## Films with (11-20) faces: maximum atomic spin moment and density of states near the Fermi level

The table below lists the maximum atomic spin moment and density of states near the Fermi level of 6 films with (11-20) faces, all calculated with PBE in the unnamed code.

| crystal | crystal structure | film | max. spin moment of an atom (μB) | DOS within 0.2 eV of the Fermi level (states/eV per atom) |
|---|---|---|---|---|
| Ni2Pd(11-20) | P-3m1 | 6.6 Å | 0.85 | 1.776 |
| Co4Ni2Rh(11-20) | R3m | 3.8 Å | 2.00 | 1.438 |
| CrNiTeSe(11-20) | – | 8 Å, Se at the surface | 3.14 | 0.722 |
| CoNiPt(11-20) | P3m1 | 6.6 Å | 2.02 | 1.189 |
| CoRh(11-20) | WC type | 8.0 Å | 2.10 | 1.372 |
| CoW(11-20) | WC type | 6.7 Å | 1.10 | 1.422 |

The maximum atomic spin moments range from 0.85 μB for Ni2Pd(11-20) to 3.14 μB for CrNiTeSe(11-20). Taken as a whole, the entries with a larger maximum atomic spin moment show a lower density of states near the Fermi level in most cases. A case that does not fit is the comparison of Co4Ni2Rh(11-20) (maximum atomic spin moment 2.00 μB, density of states near the Fermi level 1.438 states/eV per atom) with CoW(11-20) (maximum atomic spin moment 1.10 μB, density of states near the Fermi level 1.422 states/eV per atom), where the larger maximum atomic spin moment is accompanied by a higher density of states near the Fermi level.